### Crystals of the NiAs type: computed lattice parameter c, maximum zone-centre phonon frequency without LO shift and transverse speed of sound

Listed are 13 crystals of the NiAs type with their lattice parameter c, maximum zone-centre phonon frequency without LO shift and transverse speed of sound, all calculated with PET-OMAD-S as implemented in UPET 0.3.1.

| crystal | c (Å) | max. phonon at Γ, no LO shift (cm⁻¹) | transverse speed of sound (km/s) |
|---|---|---|---|
| CdSe | 6.558 | 158.6 | 1.3 |
| GaAs | 6.281 | 174.6 | 1.3 |
| AuSn | 5.551 | 158.5 | 1.5 |
| PdTe | 5.602 | 188.7 | 1.6 |
| CdS | 6.369 | 263.0 | 1.6 |
| CoBi | 5.263 | 223.1 | 2.1 |
| SiGe | 5.830 | 271.1 | 2.4 |
| TiAs | 6.242 | 279.7 | 3.0 |
| VAs | 6.515 | 319.1 | 3.7 |
| NbP | 6.676 | 386.8 | 4.0 |
| MoP | 6.528 | 448.9 | 4.1 |
| TiS | 6.407 | 354.8 | 4.8 |
| TiO | 5.753 | 483.6 | 5.6 |

- Among these crystals, the highest maximum zone-centre phonon frequency without LO shift belongs to TiO and the lowest maximum zone-centre phonon frequency without LO shift to AuSn.
- A higher maximum zone-centre phonon frequency without LO shift generally goes with a higher transverse speed of sound across these crystals.
- The tendency does not hold for GaAs and AuSn. With a higher maximum zone-centre phonon frequency without LO shift (174.6 cm⁻¹ against 158.5 cm⁻¹), GaAs still has a lower transverse speed of sound (1.3 km/s against 1.5 km/s).
- Averaged over the 3 crystals that contain titanium, the maximum zone-centre phonon frequency without LO shift is 372.7 cm⁻¹, compared with 259.2 cm⁻¹ for the rest.